## Crystals that contain aluminium: calculated density and mean nearest-neighbour distance

Below, 13 crystals that contain aluminium are listed together with their density and mean nearest-neighbour distance, which were obtained from r2SCAN calculations in the unnamed plane-wave code. The mean atomic mass in the table is not a result of the calculations but follows from the formula.

| crystal | density (g/cm³) | mean atomic mass (u) | mean nearest-neighbour distance (Å) |
|---|---|---|---|
| Al4NiCuPt2 (Amm2) | 9.6 | 77.5 | 2.55 |
| Ti2Al2Cu2PdPt (P-4m2) | 8.4 | 72.3 | 2.64 |
| Zn2AlGaIn2O8 (R3m) | 6.1 | 41.8 | 1.96 |
| Al3Cu2Sn (Fmm2) | 5.7 | 54.5 | 2.58 |
| Al2Ga3InN6 (P3m1) | 5.5 | 38.5 | 1.93 |
| Mn5Al4Ga (P4/mmm) | 5.4 | 45.2 | 2.62 |
| LaZnAl (P-6m2) | 5.3 | 77.1 | 2.87 |
| TiAlCu (Imma) | 5.3 | 46.1 | 2.61 |
| AlGa2InAs4 (P-42m) | 5.0 | 72.6 | 2.49 |
| AlCo2Ni2Si7 (Fmm2) | 4.9 | 38.2 | 2.30 |
| Al2Ni (P-3m1) | 4.6 | 37.6 | 2.46 |
| TiNbAl6 (Cmmm) | 4.0 | 37.8 | 2.70 |
| AlB3P4 (P-43m) | 2.7 | 22.9 | 2.06 |

- Crystals with a higher mean atomic mass tend to have a higher density as well.
- This tendency is not followed by AlGa2InAs4 and Zn2AlGaIn2O8. Although AlGa2InAs4 has the higher mean atomic mass (72.6 u, compared with 41.8 u for Zn2AlGaIn2O8), its density of 5.0 g/cm³ is lower than the 6.1 g/cm³ of Zn2AlGaIn2O8.
- Although the atoms of AlGa2InAs4 are heavier on average, its density is lower than that of Zn2AlGaIn2O8. The reason is that more room is taken up per atom in AlGa2InAs4, 24.133 Å³ compared with 11.414 Å³, and density is given by the mean atomic mass over the volume per atom.